Table contents: elastic constant C33, elastic constant C44, shear modulus and formation energy of 13 crystals of two elements, from PET-OMat-S calculations performed with UPET 0.3.1.

| crystal | structure | C33 (GPa) | C44 (GPa) | shear modulus (GPa) | formation energy (eV/atom) |
|---|---|---|---|---|---|
| Ru2W | P-3m1 | 467.55 | 58.4 | 67.3 | 0.2346 |
| Re3W | P4/mmm | 377.56 | 130.7 | 78.9 | 0.2219 |
| Ta2Cu3 | I4/mmm | 167.52 | 95.8 | 37.4 | 0.1072 |
| MnW3 | R-3m | 452.64 | 113.7 | 118.1 | 0.1017 |
| Si5Sn | P31m | 168.14 | 41.3 | 48.1 | 0.0931 |
| Pt9Re | P-6m2 | 371.26 | 34.1 | 47.4 | 0.0049 |
| MnNi4 | I4/mmm | 225.51 | 132.7 | 93.6 | −0.0066 |
| PtSi4 | P4/nbm | 146.41 | 37.8 | 40.0 | −0.1420 |
| HgPd | P4/mmm | 136.53 | 45.5 | 31.8 | −0.1652 |
| WSi2 | P6_422 | 368.92 | 121.9 | 129.9 | −0.2631 |
| MoB2 | P6/mmm | 336.82 | 144.1 | 154.9 | −0.2969 |
| Ga2S3 | R-3c | 136.20 | 11.5 | 22.8 | −0.4759 |
| ThBi2 | P4/nmm | 84.45 | 17.9 | 24.2 | −0.4968 |

The highest elastic constant C33 is found for Ru2W, the lowest elastic constant C33 for ThBi2. The data show a general trend of elastic constant C33 rising with shear modulus. For MoB2 and Ru2W the trend does not hold: MoB2 has the higher shear modulus (154.9 GPa, 67.3 GPa for Ru2W), and its elastic constant C33 of 336.82 GPa is lower than the 467.55 GPa of Ru2W. Despite similar shear modulus (48.1 GPa for Si5Sn, 47.4 GPa for Pt9Re), the elastic constant C33 differs markedly: 168.14 GPa against 371.26 GPa.